# A table of electron–phonon coupling constant and formation energy for crystals that contain zirconium

We calculated the electron–phonon coupling constant and formation energy of 16 crystals that contain zirconium with r2SCAN, using the unnamed code, and list them in the table. These results say nothing about whether every crystal listed can be synthesised, and some are known only as computed structures.

```
crystal     structure  electron–phonon coupling λ  formation energy (eV/atom)
Zr3Mo2           R-3m                       0.787                     -0.0233
ZrAlC2           R-3m                       0.684                     -0.1775
ZrTiWSi6           P2                       0.262                     -0.4249
ZrTiSi2Ge2       F222                       0.389                     -0.4480
ZrTaNbSi6          P2                       0.252                     -0.5017
ZrOs        CsCl type                       0.112                     -0.6385
ZrInN2         P4/nmm                       0.722                     -0.8631
ZrHfC2          P-6m2                       0.273                     -0.8872
Zr2NbSi2       P4/mbm                       0.172                     -0.9164
ZrTaVN3           P-6                       0.538                     -1.2816
Zr3C2N          P-3m1                       0.312                     -1.4111
Zr4CN2          I-4m2                       0.901                     -1.4282
ZrHfNb2N4        P3m1                       0.388                     -1.5644
Zr2HfCN2         P3m1                       0.650                     -1.6915
Zr4CN3         I4/mmm                       0.593                     -1.7669
Y3ZrN4           Cmmm                       0.341                     -1.9851
```

Among these crystals, ZrOs has the smallest electron–phonon coupling constant, 0.112, and Zr4CN2 the largest, 0.901. The electron–phonon coupling constant does not follow the formation energy in any clear way here. The comparison of Zr3C2N with Zr4CN2 shows that a similar formation energy (-1.4111 eV/atom and -1.4282 eV/atom) does not imply a similar electron–phonon coupling constant (0.312 and 0.901). A mean electron–phonon coupling constant of 0.269 belongs to the 4 crystals that contain silicon, and one of 0.525 to all the others.